Computed density of states near the Fermi level and work function for a set of films with (110) faces

The following table contains calculated density of states near the Fermi level and work function for 18 films with (110) faces. All calculations used r2SCAN and were run in VASP. The crystal structures had previously been relaxed with PBE.

| crystal | crystal structure | film | DOS within 0.2 eV of the Fermi level (states/eV per atom) | work function (eV) |
|---|---|---|---|---|
| K(110) | bcc | 18.7 Å | 0.83 | 2.40 |
| Hf2CN(110) | P4/mmm | 9.2 Å | 0.17 | 2.64 |
| SmCd(110) | CsCl type | 5.5 Å | 1.96 | 3.06 |
| YCu(110) | CsCl type | 12.3 Å | 0.73 | 3.28 |
| AgPb(110) | CsCl type | 15.5 Å | 0.45 | 4.06 |
| ScRu(110) | CsCl type | 13.6 Å | 0.78 | 4.15 |
| WSiGe(110) | I4mm | 9.3 Å | 0.55 | 4.38 |
| Al4CuPt(110) | Cmme | 4.5 Å | 0.34 | 4.44 |
| TiRu(110) | CsCl type | 4.4 Å | 0.74 | 4.44 |
| TiBeCo2(110) | Heusler | 7.9 Å | 0.63 | 4.47 |
| NiSi2(110) | fluorite | 3.8 Å | 0.29 | 4.52 |
| MnNi(110) | CsCl type | 10.3 Å | 0.56 | 4.55 |
| Al2AgPd(110) | Heusler | 11.1 Å | 0.27 | 4.65 |
| TaNbRu2(110) | P4/mmm | 8.7 Å | 0.94 | 4.72 |
| Ta(110) | bcc | 9.4 Å | 1.24 | 4.91 |
| IrTe2(110) | C2/m | 9.3 Å | 0.48 | 5.07 |
| AuPd(110) | P4/nmm | 8.1 Å | 0.95 | 5.24 |
| Pt(110) | fcc | 5.6 Å | 1.81 | 5.55 |

The values of density of states near the Fermi level span the interval between 0.17 states/eV per atom, for Hf2CN(110), and 1.96 states/eV per atom, for SmCd(110). Within this set, the work function shows no systematic dependence on the density of states near the Fermi level.